## Summary of elastic constant C13, Debye temperature, bulk modulus and minimum optical phonon frequency across crystals of space group P3m1

This table holds elastic constant C13, Debye temperature, bulk modulus and minimum optical phonon frequency of 10 crystals of space group P3m1, each computed with PET-MAD-S 1.6 using UPET 0.3.1.

| crystal | C13 (GPa) | elastic Debye temperature (K) | bulk modulus (GPa) | min. optical phonon at Γ (cm⁻¹) |
|---|---|---|---|---|
| HfTi2CN2 | 146.2 | 677 | 245.48 | 138.1 |
| Ti2AlRu | 73.3 | 396 | 124.82 | 107.0 |
| Si2Ge3Sn | 35.4 | 327 | 66.69 | 50.1 |
| GaIn2As2P | 33.1 | 273 | 60.53 | 31.6 |
| Zn2CdHgS4 | 46.2 | 236 | 64.64 | 23.9 |
| In2SbP | 30.4 | 225 | 51.46 | 42.1 |
| K2Sn2SbP | 16.7 | 216 | 27.58 | 41.0 |
| Mg2HgTe2S | 27.1 | 188 | 41.58 | 26.7 |
| SiSn2Pb | 26.6 | 180 | 43.49 | 31.4 |
| SiSn2Pb5 | 23.5 | 138 | 36.35 | 18.4 |

The elastic constant C13 is highest for HfTi2CN2 and lowest for K2Sn2SbP, at 146.2 GPa and 16.7 GPa. Where the bulk modulus is higher, the elastic constant C13 is higher in most cases. Si2Ge3Sn and Zn2CdHgS4 run against this: Si2Ge3Sn has the higher bulk modulus (66.69 GPa against 64.64 GPa), yet its elastic constant C13 is lower, 35.4 GPa against 46.2 GPa. Crystals that contain tin, 4 in all, show a mean elastic constant C13 of 25.6 GPa. For the others the mean is 59.4 GPa. Caveat: the calculations say nothing on whether all these crystals can be made, and some are paper crystals only.